We calculated the formation energy, band gap and lattice parameter a of 15 crystals of space group F-43m that contain oxygen at the PBE level with Quantum ESPRESSO. The values are listed in the table below.

\begin{tabular}{lrrr}
\hline
crystal & formation energy (eV/atom) & band gap (eV) & a (Å) \\
\hline
SrTiNbSnO6 & -2.534 & 0.00 & 8.01 \\
ZnIn4CuO8 & -1.322 & 0.00 & 9.03 \\
SrCaFePbO6 & -1.712 & 0.00 & 8.09 \\
BaNaSrClO6 & -1.209 & 0.82 & 8.02 \\
Be4TeO7 & -2.112 & 1.19 & 7.66 \\
LiScIr4O8 & -1.043 & 1.31 & 8.77 \\
BaCaZrTiO6 & -3.118 & 2.42 & 8.13 \\
SrCaHfTiO6 & -3.169 & 2.57 & 8.04 \\
Mg4SiSnO8 & -2.456 & 3.01 & 8.44 \\
SrZrHfPbO6 & -2.888 & 3.01 & 8.33 \\
ZnAl4CdO8 & -2.481 & 3.11 & 8.34 \\
CaZrSnPbO6 & -2.226 & 3.19 & 8.25 \\
MgZnAl4O8 & -2.772 & 4.33 & 8.18 \\
CsClO4 & -0.651 & 5.34 & 8.10 \\
SiCO4 & -1.648 & 5.78 & 6.88 \\
\hline
\end{tabular}

No clear relation between the formation energy and the band gap is apparent in this table.